# Calculated change in volume per atom and distance to the site's neighbours of bismuth-doped crystals

Calculated values (LDA, SIESTA 5.4.2) of the change in volume per atom and distance to the site's neighbours are listed for 9 bismuth-doped crystals.

| crystal | crystal structure | defect | change in volume (%) | mean distance to neighbours (Å) |
|---|---|---|---|---|
| GeSb2Te4 | R3m | Bi-doped, cell of 28 atoms | -0.223 | 3.0085 |
| AlAgTe2 | R-3m | Bi-doped, cell of 28 atoms | 0.458 | 2.9122 |
| W3MoTe4Se4 | Pmm2 | Bi-doped, cell of 24 atoms | 0.425 | 2.8647 |
| Cd3Te2Se | P3m1 | Bi-doped, cell of 36 atoms | 0.315 | 2.7956 |
| Li2HfPbSe4 | Pmm2 | Bi-doped, cell of 32 atoms | -0.989 | 2.7936 |
| Cd3TeSeS | P3m1 | Bi-doped, −1.5% biaxial strain in the (0001) plane, cell of 24 atoms | 0.971 | 2.7862 |
| MgZn2CdS4 | Amm2 | Bi-doped, cell of 32 atoms | 2.658 | 2.7743 |
| HfSnO4 | Pmn2_1 | Bi-doped, cell of 24 atoms | 3.220 | 2.2067 |
| SnO2 | Cmmm | Bi-doped, +1% biaxial strain in the (110) plane, cell of 24 atoms | 1.583 | 2.1865 |

Crystals with a larger change in volume per atom mostly have a smaller distance to the site's neighbours. Bi-doped AlAgTe2 and Bi-doped Li2HfPbSe4 go against this. Bi-doped AlAgTe2 has the larger change in volume per atom (0.458 % against -0.989 %), yet its distance to the site's neighbours is larger: 2.9122 Å against 2.7936 Å. Of the crystals, 5 contain tellurium. Their mean distance to the site's neighbours is 2.8734 Å, against 2.4903 Å for the others. Range of the distance to the site's neighbours: from 2.1865 Å for Bi-doped SnO2 to 3.0085 Å for Bi-doped GeSb2Te4.